Crystals of space group C222 that contain germanium and their electron mean free path at 300 K, electron–phonon coupling constant and lattice parameter b

The electron mean free path at 300 K, electron–phonon coupling constant and lattice parameter b given below for 11 crystals of space group C222 that contain germanium were obtained from r2SCAN calculations performed with the unnamed plane-wave code.

```
crystal      electron mean free path at 300 K (nm)  electron–phonon coupling λ   b (Å)
TaV2Ge6                                       3.29                       0.790  8.3772
TaNb2Ge6                                      4.20                       0.688  8.6218
TaW2Ge6                                       4.22                       0.486  8.4219
Ti2VGe6                                       8.65                       0.298  8.4546
Zr2TaGe6                                      9.65                       0.361  8.8365
Ti2NbGe6                                      9.73                       0.302  8.5384
Ti2TaGe6                                     10.32                       0.301  8.5250
Ti2VSi4Ge2                                   12.19                       0.248  8.2225
Ti2MoSi4Ge2                                  12.53                       0.258  8.2673
Ti2NbSi4Ge2                                  12.83                       0.267  8.3236
Ti2TaSi4Ge2                                  13.57                       0.263  8.3118
```

- Across the table, the lattice parameter b is largest for Zr2TaGe6 (8.8365 Å) and smallest for Ti2VSi4Ge2 (8.2225 Å).
- Crystals with a larger electron–phonon coupling constant generally also have a larger lattice parameter b, although the trend is not without exceptions.
- TaV2Ge6 and Ti2NbGe6 depart from this trend: TaV2Ge6 has the larger electron–phonon coupling constant (0.790 against 0.302), yet its lattice parameter b is smaller (8.3772 Å against 8.5384 Å).
- In the series Ti2VGe6 8.4546 Å, Ti2NbGe6 8.5384 Å, Ti2TaGe6 8.5250 Å, only one element is replaced by members further down its group, but the lattice parameter b follows no uniform direction.